### Calculated band gap and mean nearest-neighbour distance of crystals of space group Pm that contain selenium

This table holds calculated band gap and mean nearest-neighbour distance for 19 crystals of space group Pm that contain selenium. The method was r2SCAN, and the program was the unnamed code.

| crystal | band gap (eV) | mean nearest-neighbour distance (Å) |
|---|---|---|
| SnPb3Te2Se2 | 0.65 | 3.00 |
| Li2YSbTe3Se | 1.13 | 2.82 |
| Sb4Te4SeS | 0.55 | 2.79 |
| CuPb3Te2Se2 | 0.00 | 2.75 |
| Mg4Te3Se | 2.71 | 2.69 |
| Mg2Hg2TeSe2S | 0.43 | 2.58 |
| Zn4Te3Se | 1.33 | 2.55 |
| Fe2Te3Se | 0.36 | 2.49 |
| MgZn3Se4 | 2.11 | 2.46 |
| BaCdSeO | 0.74 | 2.42 |
| Ba4ZnCd3Se4O4 | 0.98 | 2.37 |
| Ga4SeS3 | 2.06 | 2.34 |
| Al4SeS3 | 2.03 | 2.32 |
| BaZnSeO | 1.34 | 2.25 |
| KNaH2Se2 | 3.02 | 1.94 |
| KNaH2SeS | 3.20 | 1.89 |
| Sr2SeSO6 | 4.34 | 1.82 |
| Li2SeC2SN2 | 4.50 | 1.50 |
| Cu2SeC2SN2 | 2.29 | 1.49 |

Of all entries, SnPb3Te2Se2 shows the largest mean nearest-neighbour distance, 3.00 Å. At the other end is Cu2SeC2SN2, with 1.49 Å. A larger mean nearest-neighbour distance usually goes with a smaller band gap in this table. The trend fails for Li2YSbTe3Se against Fe2Te3Se. Mean nearest-neighbour distance: 2.82 Å and 2.49 Å. Band gap: 1.13 eV and 0.36 eV. The band gap of Li2YSbTe3Se is larger despite the larger mean nearest-neighbour distance.